Mean nearest-neighbour distances for a set of crystals of space group P2_1/c that contain selenium

We calculated the mean nearest-neighbour distances for 6 crystals of space group P2_1/c that contain selenium and collected the results in the table below. The method was HSE06+D3, and the program was VASP 6.6.1. The mean atomic mass in the table was not a result of the calculations. It followed directly from the chemical formula.

| crystal | mean atomic mass (u) | mean nearest-neighbour distance (Å) |
|---|---|---|
| H4SeCN2 | 15.38 | 1.16 |
| H3SeC4 | 16.25 | 1.21 |
| H2SeC4N | 17.88 | 1.28 |
| P2Se3 | 59.77 | 2.27 |
| GeSeS | 61.22 | 2.27 |
| GeSe2 | 76.86 | 2.36 |

The mean nearest-neighbour distance and the mean atomic mass tended to move together. Crystals whose mean nearest-neighbour distance was larger mostly had a mean atomic mass that was higher. The mean nearest-neighbour distance was largest for GeSe2 at 2.36 Å and smallest for H4SeCN2 at 1.16 Å.